### Calculated net spin moments per atom for crystals of three elements

The table lists the net spin moments per atom of 15 crystals of three elements, calculated with PBE in CP2K. These calculations started from structures that had already been relaxed with LDA. The mean atomic mass followed from the formula and was not part of the calculated results.

```
crystal,structure,mean atomic mass (u),net moment per atom (μB)
Fe2Pd9Pt,P4/mmm,105,0.00
Fe3Ni3Pt2,P4mm,92,1.38
AlFe2Re,Heusler,81,0.44
MnPdGe,P-62m,78,1.12
Zr2Fe3Ge,P6_3/mmc,70,0.66
Mn4Ni3Pd,Im-3m,63,0.00
FeCoNi2,Cm,58,1.38
Mn3GaN,Pm-3m,50,0.56
HfVO4,Pmc2_1,49,0.17
CdCuF4,P4/mmm,42,0.00
SrMg4Ti,P-6m2,39,0.00
MnMoO4,P2/c,36,0.46
FeNiB2,Amm2,34,0.26
Fe2SiO4,I-42m,29,1.14
TiVO4,I-4m2,27,0.16
```

Although MnPdGe and Fe2SiO4 were nearly matched in net spin moment per atom (1.12 μB against 1.14 μB), the mean atomic mass came out at 78 u for MnPdGe and 29 u for Fe2SiO4. Comparing net spin moment per atom with mean atomic mass for these crystals gave no clear tendency in either direction.